Please find below the density and volume per atom of 14 crystals of four elements, which I calculated with PBEsol in VASP.

```
crystal            density (g/cm³)  volume per atom (Å³)
TiTaWC3 (I4mm)                12.0                  10.4
Hf2SiGeO8 (I-4m2)              7.3                  11.1
YCoAgB2 (I-4m2)                7.5                  12.3
Sc2SnPbO6 (R3)                 6.6                  13.0
AlCoCuAg (I-4m2)               8.2                  13.0
Sr3HfNb2O9 (Cmmm)              6.5                  13.2
SrTi2B2O7 (R32)                2.8                  15.6
EuZrSO2 (P4/mmm)               5.9                  17.2
CaCdAsH (P4/mmm)               4.9                  19.5
SrAg4CS (P-6m2)                6.6                  20.3
GaCuHg2S4 (I-4)                6.4                  21.6
CuAg2AsSe4 (Ama2)              6.0                  23.2
Al3InCd2Se8 (C2)               4.8                  25.9
MgHg2PbS4 (P3m1)               5.9                  26.7
```

The largest volume per atom belongs to MgHg2PbS4 (26.7 Å³), and the smallest volume per atom to TiTaWC3 (10.4 Å³). Crystals with a larger volume per atom tend, on the whole, to have a lower density. An exception can be seen in CuAg2AsSe4, whose volume per atom (23.2 Å³) is larger than that of SrTi2B2O7 (15.6 Å³), while its density (6.0 g/cm³) is higher than that of SrTi2B2O7 (2.8 g/cm³). The higher density of CuAg2AsSe4 compared with SrTi2B2O7 comes from the mass of its atoms. They weigh 83.76 u on average, against 26.41 u, which outweighs the larger volume per atom of CuAg2AsSe4. The mean volume per atom is 21.4 Å³ for the 4 crystals that contain sulfur, against 15.7 Å³ for the rest.